Calculated maximum gap near the Fermi level, defect formation energy and outward shift of the neighbours for point defects in crystals that contain sulfur

The table lists maximum gap near the Fermi level, defect formation energy and outward shift of the neighbours for 14 point defects in crystals that contain sulfur. All values were calculated with PBE in VASP.

| crystal | crystal structure | defect | max. gap near the Fermi level (eV) | defect formation energy (eV) | mean outward shift of neighbours (Å) |
|---|---|---|---|---|---|
| TiPbSO2 | P4mm | S vacancy, cell of 29 atoms | 0.697 | 2.774 | 0.2 |
| AlGaIn2S6 | R3 | Ga-on-In antisite (site 2 of 2), cell of 30 atoms | 0.582 | 0.084 | -0.1 |
| Zn3Se2S | P3m1 | Se vacancy (site 2 of 2), cell of 23 atoms | 1.279 | 3.310 | -0.1 |
| Sr2SnS4 | Ama2 | S-on-Sn antisite, cell of 28 atoms | 1.325 | 3.078 | -0.1 |
| Cd2TeS | P-4m2 | Te vacancy, cell of 31 atoms | 0.913 | 2.063 | -0.1 |
| CdPb5TeS5 | Cm | Pb vacancy (site 5 of 5), cell of 23 atoms | 0.825 | 1.771 | 0.2 |
| Mg4TeSeS2 | Cmmm | Se vacancy, cell of 31 atoms | 0.595 | 3.670 | -0.1 |
| MoS2 | – | Mo-on-S antisite, sheet, cell of 36 atoms | 0.658 | 3.878 | 0.0 |
| TiSn3Se2S6 | Cm | Sn vacancy (next to 5 S and 1 Se), cell of 23 atoms | 0.565 | 1.691 | -0.1 |
| Li5CuSO2 | P4/mmm | S vacancy, cell of 35 atoms | 1.340 | 4.613 | 0.0 |
| Zn4TeSeS2 | Pm | Zn-on-Te antisite, cell of 32 atoms | 0.702 | 2.778 | -0.1 |
| Mg2SeS | R-3m | Mg vacancy, cell of 27 atoms | 2.163 | 4.178 | 0.1 |
| CsSb2S4 | P-1 | Cs vacancy, cell of 27 atoms | 1.133 | 3.108 | 0.1 |
| Mg8SeS7 | P3m1 | Mg vacancy (site 4 of 8), cell of 47 atoms | 2.705 | 6.048 | 0.1 |

The table shows a tendency: a larger maximum gap near the Fermi level goes mostly with a higher defect formation energy. Against the trend, the Te vacancy in Cd2TeS has a larger maximum gap near the Fermi level than the Se vacancy in Mg4TeSeS2, 0.913 eV against 0.595 eV, and a defect formation energy that is lower, 2.063 eV against 3.670 eV. Likewise, the S-on-Sn antisite in Sr2SnS4 does not follow the rule when set against the Mo-on-S antisite in MoS2. Its maximum gap near the Fermi level is larger (1.325 eV against 0.658 eV), but its defect formation energy is lower (3.078 eV against 3.878 eV). 6.048 eV for the Mg vacancy in Mg8SeS7 is the highest defect formation energy listed. The lowest is 0.084 eV, for the Ga-on-In antisite in AlGaIn2S6.

Energies are for neutral defects, with atoms taken from or given to the pure elements.